Lutetium-doped crystals compared by change in volume per atom, distance to the site's neighbours and substitution energy

We calculated the change in volume per atom, distance to the site's neighbours and substitution energy for 8 lutetium-doped crystals with r2SCAN+D3(BJ) in the unnamed plane-wave code, and the results are listed below.

```
crystal    crystal structure                      defect  change in volume (%)  mean distance to neighbours (Å)  substitution energy (eV)
PtSe2              CdI2 type  Lu-doped, cell of 27 atoms                  6.39                            2.731                      -2.5
Hf2TeSeS2               P3m1  Lu-doped, cell of 24 atoms                 -0.26                            2.697                      -0.3
WSe2                P6_3/mmc  Lu-doped, cell of 24 atoms                  3.55                            2.667                      -0.2
SnS2                  P6_3mc  Lu-doped, cell of 24 atoms                 -1.22                            2.640                      -2.6
Hf2SeS3                 P3m1  Lu-doped, cell of 24 atoms                 -0.43                            2.629                       0.4
La2O3                   Ia-3  Lu-doped, cell of 40 atoms                 -1.68                            2.279                      -0.1
ZrSO                  P4/nmm  Lu-doped, cell of 24 atoms                  1.15                            2.252                       0.7
SnO                   P4/nmm  Lu-doped, cell of 32 atoms                 -2.72                            2.160                      -3.3
```

There is a tendency here: a larger change in volume per atom usually goes along with a larger distance to the site's neighbours. Here is one case that does not fit: the change in volume per atom is 1.15 % for Lu-doped ZrSO and -1.22 % for Lu-doped SnS2, while the distance to the site's neighbours is 2.252 Å for Lu-doped ZrSO and 2.640 Å for Lu-doped SnS2, so Lu-doped ZrSO has the smaller distance to the site's neighbours of the two.

A quick note on the defects: they are neutral, and the energies refer to atoms exchanged with the pure elements.